## Effective electron mass, volume per atom and minimum direct gap across a set of crystals of four elements

For 13 crystals of four elements, we calculated the effective electron mass, volume per atom and minimum direct gap with PBE in VASP 6.6.1, and the results are listed in the table. Unlike the other columns, the mean atomic mass needs no calculation, since the formula alone fixes it. Calculations of this kind do not show whether all of these crystals can be made. Some of them exist only on paper.

```
crystal,electron mass (mₑ),volume per atom (Å³),mean atomic mass (u),minimum direct gap (eV)
AlGa2BN4 (Cm),0.3,9.94,29.16,2.7
HfPt2SnS8 (C2/m),0.4,22.30,78.65,0.9
ScAl5Ga2N8 (P-42m),0.4,11.39,26.96,3.3
SiGeN2O (Cc),0.4,13.17,28.95,3.7
MgHf2CdO6 (R3),0.5,12.52,58.97,3.6
YTl2AuCl6 (Fm-3m),0.5,30.61,90.73,2.5
Ba7CaZr8O24 (Pm-3m),0.5,15.07,52.88,3.1
SrAs2H4O8 (P-1),0.5,12.38,24.63,3.8
CaSc2SnO6 (R3),0.6,12.82,34.47,3.5
La3Al2GaO9 (P-3m1),0.6,11.37,45.63,3.6
Li2TaNbS6 (Pmc2_1),0.6,20.96,48.01,0.6
NbSbH2O6 (R-3),0.9,9.12,31.27,2.6
HfTi2Sn3O9 (P4mm),1.1,13.98,51.62,2.0
```

- You will see that mean atomic mass and volume per atom tend to rise together: where the mean atomic mass is higher, the volume per atom is mostly larger as well.
- A counterexample is La3Al2GaO9, which has a higher mean atomic mass than SiGeN2O (45.63 u against 28.95 u) and still a volume per atom that is smaller (11.37 Å³ against 13.17 Å³).
- NbSbH2O6 and SrAs2H4O8 likewise do not follow the tendency. With 31.27 u, NbSbH2O6 has the higher mean atomic mass (compared with 24.63 u for SrAs2H4O8), but the volume per atom of NbSbH2O6 is smaller, 9.12 Å³ as opposed to 12.38 Å³.